**Calculated volume per atom and density of crystals that contain copper**

For 17 crystals that contain copper, the table lists volume per atom and density. These are calculated values, obtained with EAM in LAMMPS. The mean atomic mass follows from the formula alone and needs no calculation of this kind.

```
crystal    structure  mean atomic mass (u)  volume per atom (Å³)  density (g/cm³)
Co5Cu3          Pmm2                 60.66                 11.39            8.842
Co2Ni2Cu        Immm                 59.76                 11.18            8.874
Al7Cu           R-3m                 31.55                 16.06            3.261
ZrCu5          F-43m                 68.16                 12.93            8.757
Zr2FeCu3        R-3m                 71.49                 13.97            8.499
NiCu          P4/nmm                 61.12                 11.48            8.844
Cu4Au           R-3m                 90.23                 12.67           11.828
Al5Cu4Ag3       Cmm2                 59.39                 15.76            6.256
Co2Cu3          Immm                 61.70                 11.56            8.866
CuAg3       P6_3/mmc                 96.79                 15.80           10.175
AlCu7          P-6m2                 58.98                 12.46            7.860
Cu3Pt          P-6m2                 96.43                 12.33           12.992
Al6Cu            R-3                 32.21                 15.99            3.345
Cu4Ag3Pt        Pmm2                 96.61                 14.34           11.187
NiCu2Ag         P3m1                 73.41                 13.33            9.143
Co10NiCu        P3m1                 59.30                 11.17            8.816
Co2Cu4Pt         R3m                 81.02                 12.03           11.180
```

On the whole, crystals with a higher density also have a higher mean atomic mass, though not without exceptions. Take Co2Ni2Cu and Zr2FeCu3, which do not fit: the density of Co2Ni2Cu is higher (8.874 g/cm³, against 8.499 g/cm³ for Zr2FeCu3), whilst its mean atomic mass is lower (59.76 u, against 71.49 u). You might expect Zr2FeCu3 to be denser than Co2Ni2Cu, given its heavier atoms. It isn't, because they are spread out more (13.97 Å³ per atom against 11.18 Å³). The density ranges from 3.261 g/cm³ for Al7Cu up to 12.992 g/cm³ for Cu3Pt.